This table records the calculated band gap, ionisation energy and electron affinity for 15 films that contain gallium. All calculations were done with WC in GPAW. The geometries came from an earlier relaxation with r2SCAN.

| crystal | crystal structure | film | band gap (eV) | ionisation energy (eV) | electron affinity (eV) |
|---|---|---|---|---|---|
| GaAlN2(100) | Pca2_1 | 13.6 Å | 2.2 | 5.699 | 3.5 |
| GaTlSe2(100) | I4/mcm | 15.9 Å | 0.6 | 5.599 | 5.0 |
| Ga2PN(11-20) | P3m1 | 3.5 Å | 2.3 | 5.498 | 3.2 |
| GaInP2(11-20) | P3m1 | 10.0 Å | 1.4 | 5.309 | 3.9 |
| Ga3AsN2(010) | Cmc2_1 | 8.9 Å | 1.2 | 5.249 | 4.0 |
| GaInAsN(11-20) | P3m1 | 5.6 Å | 0.5 | 5.157 | 4.7 |
| Ga2InAs2P(100) | Imm2 | 8.1 Å | 1.1 | 5.131 | 4.0 |
| GaIn2P3(010) | Imm2 | 18.2 Å | 1.0 | 5.013 | 4.0 |
| Ga2In3As5(100) | Imm2 | 6.3 Å | 0.5 | 4.969 | 4.5 |
| AlGaSbAs(11-20) | R3m | 8.3 Å | 0.8 | 4.939 | 4.1 |
| Ga2AsN(11-20) | R3m | 5.4 Å | 0.3 | 4.893 | 4.5 |
| Ga5Sb3As2(100) | Imm2 | 8.4 Å | 0.8 | 4.622 | 3.8 |
| Ga3In2Sb5(100) | Imm2 | 6.7 Å | 0.2 | 4.586 | 4.3 |
| GaIn2SbAs2(010) | Imm2 | 12.9 Å | 0.5 | 4.561 | 4.1 |
| GaSb(10-10) | wurtzite | 11.2 Å | 0.4 | 4.515 | 4.1 |

- A higher ionisation energy tended to go with a larger band gap in this set.
- The tendency did not hold for GaTlSe2(100) and Ga2InAs2P(100). Although the ionisation energy of GaTlSe2(100) was higher (5.599 eV, compared with 5.131 eV), its band gap came out smaller (0.6 eV, compared with 1.1 eV).
- Splitting the table gave a mean ionisation energy of 4.645 eV for the 5 crystals that contain antimony and of 5.252 eV for the rest.
- The ionisation energy ranged from 4.515 eV for GaSb(10-10) to 5.699 eV for GaAlN2(100), so these two crystals had the lowest and the highest ionisation energy in the set.